**Films that contain platinum compared by density of states near the Fermi level and work function**

Given: the density of states near the Fermi level and work function of 11 films that contain platinum, as calculated with PBEsol in CP2K. Before these calculations, the crystal structures were relaxed with PBE.

| crystal | crystal structure | film | DOS within 0.2 eV of the Fermi level (states/eV per atom) | work function (eV) |
|---|---|---|---|---|
| MnPt3(111) | Cu3Au type | 6.8 Å | 1.074 | 5.31 |
| CoPtSiGe(100) | P2_1 | 4.8 Å | 0.862 | 4.86 |
| CoPtW2P2(100) | Pmn2_1 | 5.9 Å | 0.856 | 5.13 |
| AgPt(10-10) | R-3m | 6.5 Å | 0.642 | 5.17 |
| PtIrO4(100) | P-42_1m | 9.1 Å | 0.589 | 6.81 |
| ZnAgPt2(110) | P4/mmm | 6.1 Å | 0.576 | 5.09 |
| PdPtTe2(001) | C2/m | 20.3 Å | 0.548 | 4.71 |
| NiPtSiGe(100) | P2_1 | 9.7 Å | 0.466 | 4.73 |
| ZnPtSn2(10-10) | P-3m1 | 11.4 Å | 0.460 | 4.32 |
| Al6CuPt2(10-10) | P-3m1 | 10.8 Å | 0.409 | 4.39 |
| Ca2ZnPt(010) | Amm2 | 4.2 Å | 0.364 | 2.66 |

The density of states near the Fermi level ranges from 0.364 states/eV per atom for Ca2ZnPt(010) to 1.074 states/eV per atom for MnPt3(111). Where the density of states near the Fermi level is higher, the work function tends to be larger as well. CoPtSiGe(100) and PtIrO4(100) go against it. Although the density of states near the Fermi level of CoPtSiGe(100) (0.862 states/eV per atom) is higher than that of PtIrO4(100) (0.589 states/eV per atom), its work function (4.86 eV) is smaller than the 6.81 eV of PtIrO4(100).